For this table we took 8 crystals that contain silver and ran r2SCAN calculations in VASP to get their density, effective hole mass, effective electron mass and minimum direct gap. The calculations said nothing about whether all of these crystals can be made. A few of them exist only on paper.

```
crystal      structure  density (g/cm³)  hole mass (mₑ)  electron mass (mₑ)  minimum direct gap (eV)
Ag2SiO3           Cmcm            5.654           1.204               0.688                      1.3
Ag2PtCl6         Fm-3m            5.011           1.718               0.537                      1.7
LiAgGeS3          P2_1            3.697           1.675               0.382                      2.2
CsRbAgBiCl6      F-43m            3.978           0.429               0.382                      3.2
ZnCuAgSiS4         I-4            4.234           0.594               0.230                      1.6
Ag2HgSiTe3O         Cm            6.178           0.385               0.146                      0.8
AlAgTe2          P-4m2            5.280           0.290               0.142                      1.1
AlGa3Ag4Te8         C2            5.716           0.201               0.094                      0.9
```

The highest density in the table belonged to Ag2HgSiTe3O (6.178 g/cm³), and the lowest density belonged to LiAgGeS3 (3.697 g/cm³). When we lined up density against minimum direct gap, the crystals with a higher density mostly had a smaller minimum direct gap, though not in every case. An exception we marked was Ag2SiO3. Its density of 5.654 g/cm³ was higher than the 5.280 g/cm³ of AlAgTe2, but its minimum direct gap of 1.3 eV came out larger than the 1.1 eV of AlAgTe2. The 3 crystals that contain tellurium had a mean density of 5.725 g/cm³, compared with 4.515 g/cm³ for the others.